Calculations with r2SCAN in the unnamed plane-wave code yield the maximum zone-centre phonon frequency without LO shift, minimum direct gap and minimum optical phonon frequency of 9 crystals of space group Cm that contain oxygen, which the table collects. The mean atomic mass is not a result of the calculations but follows directly from the formula.

| crystal | max. phonon at Γ, no LO shift (cm⁻¹) | minimum direct gap (eV) | min. optical phonon at Γ (cm⁻¹) | mean atomic mass (u) |
|---|---|---|---|---|
| ScGaO3 | 757.35 | 3.54 | 64 | 33 |
| ZrTiPb2O6 | 718.11 | 3.21 | 32 | 65 |
| ScAlO3 | 812.64 | 3.61 | 26 | 24 |
| Sc2TiSnO7 | 942.14 | 4.79 | 86 | 33 |
| BaSrTi2O6 | 752.00 | 2.87 | 103 | 42 |
| ScInO3 | 666.95 | 3.16 | 68 | 42 |
| ZrTi2Pb3O9 | 807.92 | 3.07 | 35 | 64 |
| NbAl2SbO8 | 945.36 | 3.97 | 121 | 33 |
| Mg2Zn3CdO6 | 594.18 | 1.62 | 61 | 38 |

The maximum zone-centre phonon frequency without LO shift and the minimum direct gap mostly rise together: crystals with a higher maximum zone-centre phonon frequency without LO shift usually show a larger minimum direct gap. The tendency does not hold for BaSrTi2O6 and ScInO3. Although BaSrTi2O6 has a higher maximum zone-centre phonon frequency without LO shift (752.00 cm⁻¹, compared with 666.95 cm⁻¹), its minimum direct gap is smaller: 2.87 eV against 3.16 eV.

The series ScAlO3 812.64 cm⁻¹, ScGaO3 757.35 cm⁻¹, ScInO3 666.95 cm⁻¹ replaces one element by the next one down its group, and each replacement lowers the maximum zone-centre phonon frequency without LO shift. Of the crystals in the table, NbAl2SbO8 has the highest maximum zone-centre phonon frequency without LO shift, 945.36 cm⁻¹, and Mg2Zn3CdO6 the lowest maximum zone-centre phonon frequency without LO shift, 594.18 cm⁻¹. Not all of the crystals considered here are known to be obtainable, since calculations of this kind cannot decide the question, and some exist only on paper.